**Table of shear modulus and elastic constant C11 for crystals that contain bismuth**

All entries in the table come from MACE-MPA-0 calculations in MACE 0.3.16 and give the shear modulus and elastic constant C11 of 16 crystals that contain bismuth.

| crystal | shear modulus (GPa) | C11 (GPa) |
|---|---|---|
| Hf12CoAgBi4 (P-62m) | 46 | 174.6 |
| Zr2AlBiTe2 (P-4m2) | 50 | 123.8 |
| ScRu2BiO6 (R3) | 37 | 221.7 |
| LiNiRhBi (F-43m) | 16 | 103.8 |
| Li4GaIn2Bi (R-3m) | 12 | 52.7 |
| LaLuBiSb (R3m) | 30 | 90.8 |
| K2TaBiO6 (Fm-3m) | 86 | 269.2 |
| Lu2BiSb (R-3m) | 33 | 100.2 |
| SrCd2Bi2 (P-3m1) | 7 | 48.1 |
| In3BiO6 (R3) | 50 | 224.8 |
| CaLaBi2O6 (Fm-3m) | 34 | 234.9 |
| Sr2MgBiO6 (Fm-3m) | 51 | 176.9 |
| Ba3Bi2O6 (I4/mmm) | 34 | 143.3 |
| AlRuBi2O6 (P4/mmm) | 50 | 266.2 |
| SrMgCuBi2 (P3m1) | 6 | 51.5 |
| LiTi2BiO6 (P4/mmm) | 74 | 285.6 |

Across the table, a higher elastic constant C11 and a higher shear modulus generally occur together. The trend does not hold for CaLaBi2O6 and Zr2AlBiTe2, among others: CaLaBi2O6 has the higher elastic constant C11 of the two (234.9 GPa against 123.8 GPa) but a lower shear modulus (34 GPa against 50 GPa).